Point defects in crystals that contain platinum: calculated distance to the site's neighbours and density of states near the Fermi level

The table below lists the distance to the site's neighbours and density of states near the Fermi level of 10 point defects in crystals that contain platinum, all calculated with PBEsol in VASP.

```json
[
  {"crystal": "MnPt", "crystal structure": "P4/mmm", "defect": "Zn-doped, cell of 32 atoms", "mean distance to neighbours (Å)": 2.724, "DOS within 0.4 eV of the Fermi level (states/eV per atom)": 0.69},
  {"crystal": "GdPt2Sn", "crystal structure": "P6_3/mmc", "defect": "12.5% Al", "mean distance to neighbours (Å)": 2.620, "DOS within 0.4 eV of the Fermi level (states/eV per atom)": 0.49},
  {"crystal": "PtSi", "crystal structure": "Pnma", "defect": "25% Ge", "mean distance to neighbours (Å)": 2.654, "DOS within 0.4 eV of the Fermi level (states/eV per atom)": 0.25},
  {"crystal": "Pt3Pb", "crystal structure": "Cu3Au type", "defect": "Sb-doped, cell of 32 atoms", "mean distance to neighbours (Å)": 2.842, "DOS within 0.4 eV of the Fermi level (states/eV per atom)": 0.37},
  {"crystal": "PtRu", "crystal structure": "R-3m", "defect": "Pd-doped, +1% biaxial strain in the (0001) plane, cell of 32 atoms", "mean distance to neighbours (Å)": 2.762, "DOS within 0.4 eV of the Fermi level (states/eV per atom)": 1.28},
  {"crystal": "PtIr6", "crystal structure": "Immm", "defect": "25% Co", "mean distance to neighbours (Å)": 2.689, "DOS within 0.4 eV of the Fermi level (states/eV per atom)": 1.03},
  {"crystal": "CuPt", "crystal structure": "R-3m", "defect": "25% Ag", "mean distance to neighbours (Å)": 2.705, "DOS within 0.4 eV of the Fermi level (states/eV per atom)": 0.48},
  {"crystal": "Co4PdPt3", "crystal structure": "Pmmm", "defect": "16.7% Al", "mean distance to neighbours (Å)": 2.615, "DOS within 0.4 eV of the Fermi level (states/eV per atom)": 1.21},
  {"crystal": "Pt2SiGe", "crystal structure": "Pmma", "defect": "12.5% Ga", "mean distance to neighbours (Å)": 2.562, "DOS within 0.4 eV of the Fermi level (states/eV per atom)": 0.16},
  {"crystal": "CuAgPt", "crystal structure": "P3m1", "defect": "25% Au", "mean distance to neighbours (Å)": 2.768, "DOS within 0.4 eV of the Fermi level (states/eV per atom)": 0.40}
]
```

No clear relation between the distance to the site's neighbours and the density of states near the Fermi level is apparent in this table.